Table: mean nearest-neighbour distance, density of states near the Fermi level and density for crystals of three elements

All values below come from r2SCAN calculations in VASP and give the mean nearest-neighbour distance, density of states near the Fermi level and density of 20 crystals of three elements.

\begin{tabular}{lrrrr}
\hline
crystal & structure & mean nearest-neighbour distance (Å) & DOS within 0.2 eV of the Fermi level (states/eV per atom) & density (g/cm³) \\
\hline
ZrNbF6 & Fm-3m & 2.07 & 1.1 & 3.45 \\
NbRu2Mo & P4mm & 2.59 & 1.1 & 10.38 \\
Co4SiGe3 & Pm & 2.31 & 0.7 & 8.04 \\
InNi4Bi & P-6m2 & 2.52 & 0.7 & 10.79 \\
PtSnO2 & R-3m & 2.09 & 0.4 & 9.77 \\
Nb2InC & P6\_3/mmc & 2.40 & 0.4 & 8.20 \\
ZrAg5Sn2 & Pmm2 & 2.93 & 0.4 & 9.17 \\
InNi2Sb & P2\_1 & 2.58 & 0.4 & 9.01 \\
HgPdPb4 & I422 & 3.05 & 0.4 & 11.91 \\
Rb2SbCl6 & Fm-3m & 2.76 & 0.4 & 3.18 \\
TaGa6W & C2/m & 2.67 & 0.4 & 10.63 \\
GaIn3Se4 & Cmmm & 2.87 & 0.4 & 6.20 \\
NbMo3N4 & P-6m2 & 2.18 & 0.3 & 8.89 \\
Pd5PtSi3 & Amm2 & 2.45 & 0.2 & 10.49 \\
Ru2SiGe & Heusler & 2.57 & 0.2 & 9.63 \\
Sc3AlC & Pm-3m & 2.44 & 0.1 & 3.15 \\
BeSnSe2 & R-3m & 2.65 & 0.1 & 5.74 \\
SiSnP2 & I-42d & 2.40 & 0.1 & 4.00 \\
GeSnS4 & Cmmm & 2.43 & 0.1 & 4.08 \\
In5Sb4As & R3m & 2.78 & 0.0 & 5.57 \\
\hline
\end{tabular}

Sorted by density, the crystals show no clear pattern in mean nearest-neighbour distance. The density hardly separates PtSnO2 (9.77 g/cm³) from Ru2SiGe (9.63 g/cm³), yet the mean nearest-neighbour distance does: 2.09 Å for the first, 2.57 Å for the second. The mean nearest-neighbour distance is largest for HgPdPb4, at 3.05 Å, and smallest for ZrNbF6, at 2.07 Å.